## Computed minimum direct gaps for a set of crystals of three elements

The table lists the minimum direct gaps of 7 crystals of three elements, calculated with HSE06@PBE in GPAW 26.7.0. Structural relaxation was carried out separately, with PBEsol, before these values were calculated. No calculation is needed for the mean atomic mass, which is determined by the formula.

| crystal | structure | minimum direct gap (eV) | mean atomic mass (u) |
|---|---|---|---|
| Ge3SnTe4 | C2/m | 0.3 | 105.88 |
| AlGa4Sb5 | I-4 | 1.0 | 91.47 |
| AlBAs2 | R3m | 1.3 | 46.91 |
| MgZn3Te4 | P6_3mc | 2.3 | 91.36 |
| Al2GaN3 | Immm | 4.2 | 27.62 |
| Cs2HgCl4 | P2_1 | 4.4 | 86.89 |
| CsGaF4 | I-4m2 | 8.0 | 46.44 |

The minimum direct gap ranges from 0.3 eV for Ge3SnTe4 to 8.0 eV for CsGaF4. As a rule, though not always, a larger minimum direct gap comes with a lower mean atomic mass. MgZn3Te4 does not follow this pattern: its minimum direct gap is larger than that of AlBAs2 (2.3 eV against 1.3 eV), yet its mean atomic mass is higher (91.36 u against 46.91 u). Crystals that contain gallium, of which there are 3, have a mean minimum direct gap of 4.4 eV. The rest average 2.1 eV.